Selected crystals that contain copper: calculated effective electron mass and minimum direct gap

The table lists the effective electron mass and minimum direct gap of 8 crystals that contain copper, calculated with PBEsol in SIESTA 5.4.2. All calculations use structures previously relaxed with PBE.

<table>
<tr><th>crystal</th><th>structure</th><th>electron mass (mₑ)</th><th>minimum direct gap (eV)</th></tr>
<tr><td>ScCuSe2</td><td>I-42d</td><td>1.13</td><td>1.341</td></tr>
<tr><td>Al3Ga2CuO8</td><td>P1</td><td>0.60</td><td>0.610</td></tr>
<tr><td>CuBS2</td><td>I-42d</td><td>0.42</td><td>1.738</td></tr>
<tr><td>Al2Cu2TeSe3</td><td>C2</td><td>0.11</td><td>0.926</td></tr>
<tr><td>Mn2InCuTe4</td><td>I-42m</td><td>0.70</td><td>0.938</td></tr>
<tr><td>ScIn3Cu4O8</td><td>C2/m</td><td>0.48</td><td>0.668</td></tr>
<tr><td>Sc2Al3CuO8</td><td>P1</td><td>0.50</td><td>2.125</td></tr>
<tr><td>Ba2YCu5S6</td><td>C2/m</td><td>0.52</td><td>1.082</td></tr>
</table>

No trend linking effective electron mass to minimum direct gap is evident in the data.